Calculations with PBE in GPAW 26.7.0 with local orbitals give the net spin moments per atom of the 18 crystals that contain manganese listed in the table below. The mean atomic mass in the table is not a result of the calculations. It follows directly from the formula. It should be kept in mind that such calculations say nothing about whether each of these crystals can actually be made. Some of them exist only on paper.

```
crystal             mean atomic mass (u)  net moment per atom (μB)
MnSO4 (Cmcm)                        25.2                       0.8
Mn4AlGaB4 (C2/m)                    36.0                       0.2
Mn4AlGaC4 (C2/m)                    36.5                       0.9
MnMoP2 (P-3m1)                      53.2                       0.4
MnCu2SnS4 (I-42m)                   53.6                       0.6
MnZn (CsCl type)                    60.2                       0.0
MnCu7As4 (Amm2)                     66.6                       0.3
Mn2CoAuP2 (Pmn2_1)                  71.3                       1.2
MnIrBi2O6 (P4mm)                    76.1                       0.4
TaMnFe4 (P-6m2)                     76.5                       1.6
Mn3Zn2Tl (P4/mmm)                   83.3                       1.7
Mn3Zn2CdTe6 (P312)                  97.8                       1.2
MnTe2 (Fd-3m)                      103.4                       1.0
MnCdTe2 (P312)                     105.6                       1.2
MnCu7Bi4 (Amm2)                    111.3                       0.3
MnAu (CsCl type)                   126.0                       0.0
MnHgTe2 (P-4m2)                    127.7                       1.2
MnHg (CsCl type)                   127.8                       0.0
```

In this set of crystals, knowing the mean atomic mass tells us little about the net spin moment per atom. The two show no clear connection. Mn4AlGaB4 and Mn4AlGaC4 have nearly the same mean atomic mass, 36.0 u and 36.5 u, but clearly different net spin moment per atom: 0.2 μB for Mn4AlGaB4 and 0.9 μB for Mn4AlGaC4. Among the 4 crystals that contain tellurium, the mean net spin moment per atom is 1.1 μB. The remaining crystals have a mean of 0.6 μB.